**Calculated density, lattice parameter a and formation energy of crystals with the antifluorite structure**

I have now computed density, lattice parameter a and formation energy for 11 crystals with the antifluorite structure with vdW-DF-cx, running SIESTA 5.4.2, and the results are collected in the following table. I list the mean atomic mass for reference. It comes from the chemical formula, not from the calculations.

```
crystal  mean atomic mass (u)  density (g/cm³)  a (Å)  formation energy (eV/atom)
Li2O                       10              1.9  4.700                       −1.94
Mg2Ge                      40              3.0  6.431                       −0.30
Mg2Sn                      56              3.5  6.802                       −0.21
Mg2Si                      26              2.0  6.391                       −0.16
In2Sn                     116              6.2  7.186                        0.06
In2Ge                     101              6.2  6.861                        0.11
In2Bi                     146              7.0  7.460                        0.12
In2Pb                     146              7.4  7.325                        0.17
In2Si                      86              5.6  6.730                        0.24
Cd2Pb                     144              8.4  7.002                        0.26
Rh2Bi                     138             11.5  6.203                        0.35
```

Among these results, Li2O has the smallest lattice parameter a (4.700 Å) and In2Bi the largest lattice parameter a (7.460 Å). As far as I can see, the mean atomic mass tends to follow the lattice parameter a: where the lattice parameter a is larger, the mean atomic mass is usually higher too. I note an exception in Mg2Sn compared with Rh2Bi: its lattice parameter a is larger (6.802 Å versus 6.203 Å), while its mean atomic mass is lower (56 u versus 138 u).